Films with (100) faces: computed density of states near the Fermi level and work function

This memo covers 14 films with (100) faces. For each one the table gives density of states near the Fermi level and work function, as calculated with PBE in CP2K 2026.2. The crystal structures had been relaxed beforehand with PBEsol.

| crystal | crystal structure | film | DOS within 0.2 eV of the Fermi level (states/eV per atom) | work function (eV) |
|---|---|---|---|---|
| La2InNi2(100) | P4/mbm | 11.3 Å | 0.77 | 2.618 |
| LaSi2(100) | I4_1/amd | 10.7 Å | 0.47 | 3.492 |
| TiSi2(100) | Fddd | 3.6 Å | 0.62 | 3.950 |
| Ga4In(100) | P4/nbm | 8.6 Å | 0.35 | 3.990 |
| LaIrSi3(100) | I4mm | 6.4 Å | 0.39 | 4.120 |
| NbAl3(100) | I4/mmm | 7.7 Å | 0.58 | 4.532 |
| Cu2AgSn(100) | Pmn2_1 | 8.9 Å | 0.30 | 4.564 |
| Ga5W2(100) | P4/mbm | 13.6 Å | 0.53 | 4.568 |
| Al3NiRu2(100) | Cmmm | 4.1 Å | 0.95 | 4.839 |
| WP2(100) | C2/m | 7.4 Å | 0.51 | 4.870 |
| NbPSe(100) | Immm | 8.6 Å | 0.52 | 4.973 |
| RuB2(100) | Pmmn | 5.7 Å | 0.36 | 5.123 |
| PtRuRe2Si2(100) | Pmn2_1 | 5.9 Å | 0.64 | 5.134 |
| RuO2(100) | rutile | 6.7 Å | 0.71 | 5.627 |

We could not find any clear link between work function and density of states near the Fermi level in these results.